The values in this table were calculated, not taken from elsewhere: gap between filled and empty levels and defect formation energy for 16 point defects in crystals that contain tungsten, from PBEsol runs in VASP 6.6.1.

| crystal | crystal structure | defect | gap between filled and empty levels (eV) | defect formation energy (eV) |
|---|---|---|---|---|
| CsNbWO6 | Imma | W vacancy, cell of 35 atoms | 0.00 | 18.79 |
| Ba2SrWO6 | R-3 | Ba vacancy, cell of 29 atoms | 0.00 | 8.58 |
| Ba2MgWO6 | Fm-3m | O vacancy, cell of 29 atoms | 0.00 | 6.25 |
| WSeS | – | W vacancy, sheet, cell of 35 atoms | 0.14 | 6.17 |
| WMo2Se6 | – | Mo-on-Se antisite (next to 2 Mo and 1 W), sheet, cell of 27 atoms | 0.16 | 5.41 |
| ZnCdW2O8 | P2 | O vacancy (site 2 of 4), cell of 23 atoms | 1.46 | 4.90 |
| W2MoSi6 | C222 | Si-on-W antisite, cell of 36 atoms | 0.00 | 4.27 |
| TiWAs2 | Imm2 | As vacancy (next to 2 Ti and 4 W), +1% biaxial strain in the (010) plane, cell of 35 atoms | 0.00 | 4.13 |
| ZnWO4 | P2/c | W interstitial, cell of 25 atoms | 0.02 | 3.52 |
| WO3 | P4/nmm | O interstitial, cell of 33 atoms | 0.02 | 3.37 |
| Li12WMoN8 | P-4m2 | Li vacancy (site 1 of 4), cell of 43 atoms | 0.00 | 3.29 |
| W4SeS7 | – | S vacancy (site 1 of 3), sheet, cell of 35 atoms | 1.34 | 3.02 |
| TaNbWSe4S2 | – | Se vacancy (site 2 of 4), sheet, cell of 26 atoms | 0.00 | 2.78 |
| WMo2Si6 | C222 | Si vacancy (next to 4 Mo, 5 Si and 1 W), cell of 35 atoms | 0.00 | 1.59 |
| WMoSi4 | P2 | W-on-Mo antisite (site 2 of 3), cell of 36 atoms | 0.02 | 0.60 |
| Ba2CaWO6 | I4/m | F interstitial, cell of 31 atoms | 1.10 | -0.60 |

In this table the defect formation energy and the gap between filled and empty levels showed no clear relation. All defects were treated as neutral, with energies referenced to exchanging atoms with the pure elements.